## Table of density and mean nearest-neighbour distance for crystals of space group P4/mmm that contain antimony

For 21 crystals of space group P4/mmm that contain antimony, I calculated the density and mean nearest-neighbour distance with PET-MAD-S 1.6 in UPET 0.3.1, and the results are in the table below. The mean atomic mass in the table is not a calculated result. It follows directly from the formula.

| crystal | mean atomic mass (u) | density (g/cm³) | mean nearest-neighbour distance (Å) |
|---|---|---|---|
| In2SbP | 96 | 6.45 | 2.91 |
| Pb2SbCl | 143 | 7.46 | 3.12 |
| NaSb | 72 | 4.67 | 3.28 |
| Zn4Sb2S | 77 | 5.64 | 2.65 |
| Al2SbAs | 63 | 4.95 | 2.76 |
| Cd2SbI | 118 | 6.76 | 3.06 |
| Sb | 122 | 6.91 | 3.08 |
| Cs2AuSbBr6 | 106 | 4.87 | 2.97 |
| SnSb | 120 | 6.92 | 3.04 |
| In2SbN | 91 | 7.13 | 2.74 |
| K2TaSbO6 | 48 | 6.27 | 2.15 |
| Cs2AuSbCl6 | 80 | 4.14 | 2.81 |
| ScSb2S4I | 68 | 3.59 | 2.69 |
| In2SbAs | 107 | 6.90 | 2.95 |
| LiSbS2 | 48 | 4.01 | 2.63 |
| Cs2AgSbCl6 | 71 | 3.74 | 2.81 |
| Li3Sb | 36 | 3.11 | 3.00 |
| Cs2AgSbI6 | 126 | 4.75 | 3.19 |
| Sc2AlGaSb4 | 84 | 5.57 | 2.91 |
| InSb | 118 | 6.86 | 3.05 |
| Al2SbP | 52 | 4.28 | 2.72 |

The largest mean nearest-neighbour distance belongs to NaSb (3.28 Å), while K2TaSbO6 has the smallest (2.15 Å). Crystals with a higher mean atomic mass mostly have a larger mean nearest-neighbour distance as well, though not in every case. Compare Zn4Sb2S with Li3Sb. The mean atomic mass of Zn4Sb2S is higher (77 u against 36 u), and still its mean nearest-neighbour distance of 2.65 Å is smaller than that of Li3Sb, which is 3.00 Å. Each step down the group in In2SbN 2.74 Å, In2SbP 2.91 Å, In2SbAs 2.95 Å gives a higher value of the mean nearest-neighbour distance.